# Calculated ionisation energy, electron affinity and band gap for sheets that contain sulfur

Below are 11 sheets that contain sulfur with their ionisation energy, electron affinity and band gap. All values were calculated in VASP at the SCAN level. These calculations use geometries relaxed earlier with PBEsol.

```
crystal     ionisation energy (eV)  electron affinity (eV)  band gap (eV)
Hf4PtSnS12                    6.63                    4.97          1.659
SnS                           4.59                    2.99          1.603
PtSnS4                        6.37                    4.79          1.578
GeS                           4.64                    3.17          1.464
ZrPtSn2S8                     6.77                    5.36          1.417
GeSnS4                        6.77                    5.54          1.231
Sn2SeS                        4.36                    3.22          1.141
ZrPtS4                        6.21                    5.12          1.084
BiSbS3                        6.02                    5.17          0.843
Hf4TiSnS12                    6.62                    5.86          0.767
HfSnS4                        6.86                    6.24          0.621
```

The largest band gap in the table is that of Hf4PtSnS12 (1.659 eV), the smallest that of HfSnS4 (0.621 eV). On the whole, crystals with a larger band gap have a smaller electron affinity, though not without exception. Against the trend, Hf4PtSnS12 has an electron affinity of 4.97 eV, larger than the 3.17 eV of GeS, even though its band gap of 1.659 eV is larger than the 1.464 eV of GeS. Mean band gap: 1.435 eV for the 4 crystals that contain platinum, 1.096 eV for the rest. Similar band gap, different electron affinity: SnS has 1.603 eV and 2.99 eV, PtSnS4 has 1.578 eV and 4.79 eV.